### Computed Young's modulus, maximum zone-centre phonon frequency without LO shift and transverse speed of sound across crystals that contain phosphorus

The following table gathers 17 crystals that contain phosphorus, together with their Young's modulus, maximum zone-centre phonon frequency without LO shift and transverse speed of sound as calculated at the PET-MAD-S 1.6 level in UPET.

| crystal | structure | Young's modulus (GPa) | max. phonon at Γ, no LO shift (cm⁻¹) | transverse speed of sound (km/s) |
|---|---|---|---|---|
| B4SbAsP2 | Cm | 281.7 | 766 | 5.130 |
| Al3B2AsP4 | R3m | 154.6 | 707 | 4.682 |
| AlB3As2P2 | R3m | 202.5 | 738 | 4.652 |
| AlGaBP3 | Imm2 | 167.8 | 662 | 4.617 |
| AlB3Sb2P2 | Amm2 | 178.6 | 669 | 4.024 |
| Al5InP6 | Pmm2 | 110.3 | 459 | 3.933 |
| Si5GeP8 | Cc | 91.1 | 526 | 3.720 |
| TaNb3AsP3 | Cm | 244.3 | 378 | 3.492 |
| TaNb3As2P2 | Pmm2 | 241.0 | 348 | 3.397 |
| Zn2Si2SbAsP2 | P1 | 110.9 | 449 | 3.223 |
| Al2InAsP2 | Cm | 97.2 | 430 | 3.223 |
| AlGa2In3P6 | Cm | 99.5 | 418 | 3.054 |
| LuYP4C4 | P4/m | 86.3 | 1226 | 2.701 |
| ScAlP2 | P3m1 | 47.4 | 392 | 2.679 |
| AlGa3Sb3P | Cm | 81.2 | 403 | 2.570 |
| AlIn3SbP3 | Amm2 | 74.0 | 402 | 2.494 |
| ZnGeSbP | Pmm2 | 79.0 | 336 | 2.472 |

The maximum zone-centre phonon frequency without LO shift ranges from 336 cm⁻¹ for ZnGeSbP up to 1226 cm⁻¹ for LuYP4C4. If you plot the maximum zone-centre phonon frequency without LO shift against the transverse speed of sound, most points follow a rising trend, so a higher transverse speed of sound usually means a higher maximum zone-centre phonon frequency without LO shift. Contrary to this tendency, Al5InP6 has a higher transverse speed of sound than LuYP4C4 (3.933 km/s against 2.701 km/s), while its maximum zone-centre phonon frequency without LO shift is lower (459 cm⁻¹ against 1226 cm⁻¹). A mean maximum zone-centre phonon frequency without LO shift of 708 cm⁻¹ is found for the 5 crystals that contain boron, against 481 cm⁻¹ for all the others. Calculations of this kind do not show whether all of these crystals can actually be made, and some of them exist only on paper.